# Formation energy, density and mean nearest-neighbour distance in crystals of three elements, computed values

Using SIESTA 5.4.2 with LDA, formation energy, density and mean nearest-neighbour distance were calculated for 14 crystals of three elements. The table gives the results. No calculation lies behind the mean atomic mass. It is fixed by the composition in the formula.

\begin{tabular}{lrrrrr}
\hline
crystal & structure & mean atomic mass (u) & formation energy (eV/atom) & density (g/cm³) & mean nearest-neighbour distance (Å) \\
\hline
Ta6WGe7 & C2/m & 127.00 & 0.0376 & 12.42 & 2.60 \\
InCoSn2 & P-6m2 & 102.79 & 0.0331 & 8.10 & 2.60 \\
AgAsSe2 & R-3m & 85.18 & -0.0491 & 6.98 & 2.72 \\
In2PN & Cm & 68.66 & -0.1698 & 5.77 & 2.25 \\
BiSbTe3 & P2/m & 142.71 & -0.1738 & 7.33 & 3.05 \\
Ni2SeS & P3m1 & 57.10 & -0.2927 & 5.99 & 2.19 \\
TiTaAl4 & Amm2 & 56.12 & -0.3531 & 6.12 & 2.68 \\
Ni3Ru2Si10 & Immm & 43.94 & -0.4365 & 5.40 & 2.33 \\
Pd2SiGe & Pmn2\_1 & 78.39 & -0.5316 & 8.72 & 2.46 \\
TiSiGe & Fdd2 & 49.53 & -0.5757 & 5.72 & 2.55 \\
ScBN2 & P-3m1 & 20.95 & -0.6969 & 3.70 & 1.82 \\
SiCO4 & P321 & 17.35 & -1.9971 & 2.62 & 1.47 \\
HfSn3O8 & P2/m & 55.22 & -2.5515 & 7.59 & 2.06 \\
HfSiO4 & I4\_1md & 45.10 & -3.3785 & 7.55 & 1.80 \\
\hline
\end{tabular}

Sorting by mean atomic mass puts the crystals roughly, but not strictly, in order of rising density. Not every pair fits. In2PN has 68.66 u for the mean atomic mass and HfSiO4 has 45.10 u, but the density of In2PN (5.77 g/cm³) is lower than that of HfSiO4 (7.55 g/cm³).

Density is mean atomic mass over volume per atom. For In2PN the atoms are heavier, but the volume per atom is 19.8 Å³ against 9.9 Å³ for HfSiO4. This larger volume makes In2PN the less dense crystal. Compare BiSbTe3 with Pd2SiGe as well. The mean atomic mass of BiSbTe3 is higher (142.71 u vs 78.39 u), while the density of BiSbTe3 is lower (7.33 g/cm³ vs 8.72 g/cm³). BiSbTe3 is less dense than Pd2SiGe although its atoms are heavier. They take up more room: 32.3 Å³ per atom against 14.9 Å³. Since density is mean atomic mass over volume per atom, that accounts for it. The density ranges from 2.62 g/cm³ for SiCO4 to 12.42 g/cm³ for Ta6WGe7. The 3 crystals that contain germanium have a mean density of 8.95 g/cm³. The others average 6.10 g/cm³.